This table collects calculated density and mean nearest-neighbour distance for 14 crystals of two elements. The calculations used SevenNet-l3i5 and were carried out in SevenNet. Mean atomic masses are taken from the chemical formulas, not from the calculations.

| crystal | structure | density (g/cm³) | mean atomic mass (u) | mean nearest-neighbour distance (Å) |
|---|---|---|---|---|
| AgPt3 | Cu3Au type | 17.875 | 173 | 2.8341 |
| PdPt | P4/mmm | 16.114 | 151 | 2.7832 |
| AuBi | P4/mmm | 13.782 | 203 | 3.1831 |
| NiRu11 | Pmm2 | 11.744 | 98 | 2.6430 |
| NiRu5 | P-3m1 | 11.361 | 94 | 2.6498 |
| PtSn4 | Ccce | 8.989 | 134 | 2.8270 |
| RhO2 | rutile | 6.886 | 45 | 1.9785 |
| Ge3N4 | Fd-3m | 6.327 | 39 | 1.9458 |
| Ge3N4 | P31c | 5.092 | 39 | 1.8494 |
| NbS2 | rutile | 4.229 | 52 | 2.4585 |
| Al2Ga | C2/m | 3.978 | 41 | 2.8263 |
| Sc3P2 | P4/m | 3.431 | 39 | 2.6006 |
| Si7Ge | R3 | 2.954 | 34 | 2.3477 |
| Na3Sb | Pmm2 | 2.780 | 48 | 3.2116 |

The mean nearest-neighbour distance mostly increases along with the mean atomic mass, with some exceptions. One exception is PdPt compared with Na3Sb. Its mean atomic mass of 151 u exceeds the 48 u of Na3Sb, while its mean nearest-neighbour distance of 2.7832 Å is smaller than the 3.2116 Å of Na3Sb. Likewise, NiRu11 has a higher mean atomic mass than Al2Ga (98 u and 41 u), while its mean nearest-neighbour distance of 2.6430 Å is smaller than the 2.8263 Å found for Al2Ga. Across the table, Na3Sb is at the top end of the mean nearest-neighbour distance range with 3.2116 Å, and Ge3N4 (P31c) is at the bottom end with 1.8494 Å.